### Calculated band gap and formation energy for a set of crystals of space group P4/mmm that contain bromine

The table lists band gap and formation energy for 17 crystals of space group P4/mmm that contain bromine, calculated at the PBEsol level with VASP.

```
crystal,band gap (eV),formation energy (eV/atom)
Cs2GePbBr6,0.598,-1.3141
Cs2LiInBr6,0.314,-1.4794
Cs2CuBiBr6,0.000,-1.1574
Tl2PBr,0.000,-0.0441
Ti2SnBrN3,0.000,-0.7678
Rb2GeSnBr6,0.000,-1.2262
Ga2PBr,0.000,0.0588
Rb5PBr2,0.567,-0.8800
K4HBr3,3.103,-1.4106
Ca2SnPBr3,0.000,-1.4092
CsPbI2Br,1.218,-1.2338
In3BrO4,0.000,-1.2533
Sc2BiBrO4,2.183,-2.4914
CsAgPb2Br6,0.838,-0.8470
CsPbBr2Cl,1.470,-1.4432
CsRbPb2Br6,1.420,-1.3654
Cs3NaIBrCl2,3.573,-1.7441
```

- Where the formation energy is higher, the band gap is usually smaller.
- Compared with Ca2SnPBr3, CsAgPb2Br6 has a higher formation energy, -0.8470 eV/atom against -1.4092 eV/atom, but a larger band gap, 0.838 eV against 0.000 eV.
- The 3 crystals that contain tin have a mean band gap of 0.000 eV, against 1.092 eV for the rest.

PBEsol usually gives band gaps smaller than measured.